## Results for point defects in crystals that contain gold: maximum shift of a host atom and density of states near the Fermi level

Here are the maximum shift of a host atom and density of states near the Fermi level I got for 10 point defects in crystals that contain gold. All values were calculated in VASP with PBE.

| crystal | crystal structure | defect | max. shift of a host atom (Å) | DOS within 0.4 eV of the Fermi level (states/eV per atom) |
|---|---|---|---|---|
| CoAuAs2 | P-3m1 | As vacancy, cell of 35 atoms | 0.3 | 0.692 |
| InAu2SnSb2 | R3m | Au-on-Sn antisite, cell of 24 atoms | 0.1 | 0.407 |
| Cu2AuSn | Amm2 | Sn vacancy (site 2 of 2), cell of 31 atoms | 1.6 | 0.341 |
| Au2Bi | cubic Laves | Au-on-Bi antisite, cell of 24 atoms | 0.1 | 0.308 |
| CuAu7 | C2/m | O interstitial, cell of 25 atoms | 0.4 | 0.303 |
| SrAu2 | P6/mmm | Sr vacancy, cell of 35 atoms | 0.1 | 0.298 |
| MgAu | CsCl type | Mg-on-Au antisite, cell of 32 atoms | 0.2 | 0.295 |
| Cu3Au | Cu3Au type | H interstitial, cell of 33 atoms | 0.0 | 0.295 |
| Ag5Au3 | P-6m2 | Ag vacancy (site 1 of 3), cell of 23 atoms | 0.0 | 0.293 |
| AgAu | R-3m | Au-on-Ag antisite, cell of 32 atoms | 0.0 | 0.282 |

Crystals with a higher density of states near the Fermi level mostly had a larger maximum shift of a host atom as well. The Au-on-Sn antisite in InAu2SnSb2 and the O interstitial in CuAu7 did not fit this. The density of states near the Fermi level of the Au-on-Sn antisite in InAu2SnSb2 was higher (0.407 states/eV per atom against 0.303 states/eV per atom), but its maximum shift of a host atom was smaller, 0.1 Å against 0.4 Å.